For this comparison I took 11 films with (11-20) faces and calculated their ionisation energy, electron affinity and band gap with HSE06@PBE, using GPAW. I used crystal structures that had already been relaxed with r2SCAN.

\begin{tabular}{lrrrrr}
\hline
crystal & crystal structure & film & ionisation energy (eV) & electron affinity (eV) & band gap (eV) \\
\hline
MgCdS2(11-20) & P3m1 & 6.1 Å & 6.867 & 3.343 & 3.5 \\
CdS(11-20) & wurtzite & 6.2 Å & 6.740 & 3.826 & 2.9 \\
InAlN2(11-20) & P3m1 & 6.6 Å & 6.071 & 4.159 & 1.9 \\
HgPbS2(11-20) & R3m & 4.1 Å & 5.745 & 3.017 & 2.7 \\
AlSb(11-20) & wurtzite & 4.4 Å & 5.667 & 3.523 & 2.1 \\
SiSn(11-20) & wurtzite & 8.5 Å, H-capped & 5.073 & 3.004 & 2.1 \\
BaCd2P2(11-20) & P-3m1 & 6.7 Å & 4.203 & 3.084 & 1.1 \\
LiBC(11-20) & P6\_3/mmc & 4.1 Å & 4.138 & 3.228 & 0.9 \\
K2PtC2(11-20) & P-3m1 & 7.8 Å & 3.361 & 2.202 & 1.2 \\
Cs2O(11-20) & R-3m & 14.4 Å & 3.273 & 1.199 & 2.1 \\
Rb2PtC2(11-20) & P-3m1 & 11.0 Å & 2.694 & 1.158 & 1.5 \\
\hline
\end{tabular}

The largest electron affinity in the table belongs to InAlN2(11-20), at 4.159 eV, and the smallest to Rb2PtC2(11-20), at 1.158 eV. I see a general tendency for the ionisation energy to be higher when the electron affinity is larger. It is a tendency, not a law. The tendency does not hold for InAlN2(11-20) compared with MgCdS2(11-20). Although the electron affinity of InAlN2(11-20) is larger (4.159 eV against 3.343 eV), its ionisation energy, 6.071 eV, is lower than the 6.867 eV of MgCdS2(11-20). Averaging the electron affinity gives 2.196 eV for the 3 crystals that contain carbon and 3.144 eV for all the others.